Here we have 6 crystals of space group I-4m2 that contain silicon. Their densities of states near the Fermi level were computed with r2SCAN+rVV10, using VASP. The mean atomic mass simply comes from the formula and is not an output of the calculations.

```
crystal    DOS within 0.2 eV of the Fermi level (states/eV per atom)  mean atomic mass (u)
GaSi                                                            0.39                 48.90
BaMgSi3                                                         0.29                 49.18
SiGe                                                            0.34                 50.36
HfCoNiSi2                                                       0.38                 70.46
TaCoNiSi2                                                       0.58                 70.95
SiSn                                                            0.37                 73.40
```

Looking at the density of states near the Fermi level, TaCoNiSi2 sits at the top with 0.58 states/eV per atom, while BaMgSi3 is at the bottom with 0.29 states/eV per atom. Sorting the table by density of states near the Fermi level does not bring the mean atomic mass into any clear order.